## Table of computed maximum atomic spin moment, degree of spin polarisation near the Fermi level and Fermi velocity for crystals of space group R-3m

The table lists the maximum atomic spin moment, degree of spin polarisation near the Fermi level and Fermi velocity of 6 crystals of space group R-3m. We calculate all values with WC in FLEUR. The geometries stem from an earlier relaxation at the LDA level.

```
crystal  max. spin moment of an atom (μB)  degree of spin polarisation (%)  mean Fermi velocity (×10⁵ m/s)
Fe3Rh                                 2.5                              1.5                             3.7
MnFe3                                 1.9                             41.7                             2.9
Fe3Pd                                 2.6                             49.5                             3.7
Fe3Co                                 2.3                              4.3                             3.6
Fe3Pt                                 2.7                             39.4                             4.0
FeNi                                  2.2                             25.2                             3.3
```

The Fermi velocity and the maximum atomic spin moment follow a common trend: where the Fermi velocity is higher, the maximum atomic spin moment is usually larger too. Of all entries, Fe3Pt shows the largest maximum atomic spin moment, at 2.7 μB, while MnFe3 shows the smallest maximum atomic spin moment, at 1.9 μB.